**Data for crystals that contain silver: formation energies**

The table lists the formation energies of 13 crystals that contain silver, calculated with r2SCAN in VASP. The column of mean atomic mass is obtained directly from the composition.

\begin{tabular}{lrrr}
\hline
crystal & structure & mean atomic mass (u) & formation energy (eV/atom) \\
\hline
Ag6Au7 & R-3m & 155.85 & 0.005 \\
AgSn2Pb2 & Ccc2 & 151.94 & 0.101 \\
ScZrAg3Hg3 & Pm & 132.69 & -0.162 \\
In3Ag2Au3Pd4 & P-3m1 & 131.40 & -0.322 \\
In3Ag3PbSb & Pm & 124.63 & 0.026 \\
MgAg2SnTe4 & Aem2 & 108.64 & -0.384 \\
Cs2AgAuBr2Cl4 & Fmmm & 87.23 & -1.276 \\
Ag2S & P4\_32\_12 & 82.60 & -0.112 \\
Ag3SbO4 & P-43n & 63.67 & -0.676 \\
AlAgSeS & R3m & 61.47 & -0.669 \\
Cu5Ag3O4 & C2 & 58.78 & -0.408 \\
Al3GaAg4S8 & C2 & 52.41 & -0.851 \\
Ti3CuAgP6TeO24 & R3 & 28.12 & -2.387 \\
\hline
\end{tabular}

AgSn2Pb2 has the highest formation energy in the table, 0.101 eV/atom. The lowest is that of Ti3CuAgP6TeO24, -2.387 eV/atom. The table shows a broad positive relation between formation energy and mean atomic mass: a higher formation energy usually accompanies a higher mean atomic mass. An exception is Cu5Ag3O4: its formation energy is higher than that of Cs2AgAuBr2Cl4 (-0.408 eV/atom against -1.276 eV/atom), yet its mean atomic mass is lower (58.78 u against 87.23 u).